Computed band gap, lattice parameter a and lattice parameter b of crystals of space group Cm that contain bromine

We calculate the band gap, lattice parameter a and lattice parameter b of 7 crystals of space group Cm that contain bromine with PBEsol in Quantum ESPRESSO and collect the values in the table below. Unlike the other columns, the mean atomic mass follows directly from the formula.

| crystal | band gap (eV) | a (Å) | b (Å) | mean atomic mass (u) |
|---|---|---|---|---|
| Rb4Sb3Br3 | 0.00 | 7.7974 | 8.34 | 95 |
| Li4Sb3Br3 | 0.00 | 6.6285 | 7.00 | 63 |
| TlGeI2Br | 0.78 | 8.6840 | 8.13 | 122 |
| CsGeI2Br | 0.65 | 8.4411 | 8.27 | 108 |
| RbGeI2Br | 0.70 | 8.4635 | 8.27 | 98 |
| Cs2Ge2Br3Cl3 | 0.75 | 7.6636 | 7.64 | 76 |
| Cs2IBrO6 | 3.08 | 6.5514 | 6.46 | 57 |

The table shows a tendency for the lattice parameter b to increase with the mean atomic mass. TlGeI2Br and Rb4Sb3Br3 go against this tendency: TlGeI2Br has the higher mean atomic mass (122 u against 95 u), yet its lattice parameter b is smaller (8.13 Å against 8.34 Å).

Compared with measurement, PBEsol usually underestimates band gaps.